# Calculated formation energy, density and net spin moment per atom for crystals of space group P4/mmm

Values of formation energy, density and net spin moment per atom for 13 crystals of space group P4/mmm. They were calculated in VASP with LDA.

```
crystal    formation energy (eV/atom)  density (g/cm³)  net moment per atom (μB)
Ba2TiMnO6                      -3.010             6.60                     0.300
FeNi                           -0.031             9.20                     1.461
Al2CoNi                        -0.690             6.36                     0.000
Mn2CrGaN                       -0.479             7.96                     0.370
Ba2TaFeO6                      -2.929             7.95                     0.317
SrCoSO2                        -1.454             5.28                     0.494
Sr2CrMoO6                      -2.873             6.09                     0.194
Al2CoRh                        -0.890             7.50                     0.000
PtRu7                           0.522            13.60                     0.231
ScTa2Fe                         0.028            11.90                     0.134
CoNiC2                          1.232             7.89                     0.189
Mg2TiMnO6                      -2.469             4.04                     0.297
TiTaCu2                         0.061            10.69                     0.000
```

The highest density is that of PtRu7, at 13.60 g/cm³. The lowest density is that of Mg2TiMnO6, at 4.04 g/cm³. Density and formation energy tend to rise together. Where the density is higher, the formation energy is mostly higher.

Compare Ba2TaFeO6 with Al2CoNi. Ba2TaFeO6 has the higher density (7.95 g/cm³ against 6.36 g/cm³), but its formation energy is lower (-2.929 eV/atom against -0.690 eV/atom). The mean density is 5.99 g/cm³ over the 5 crystals that contain oxygen. Over the others it is 9.39 g/cm³.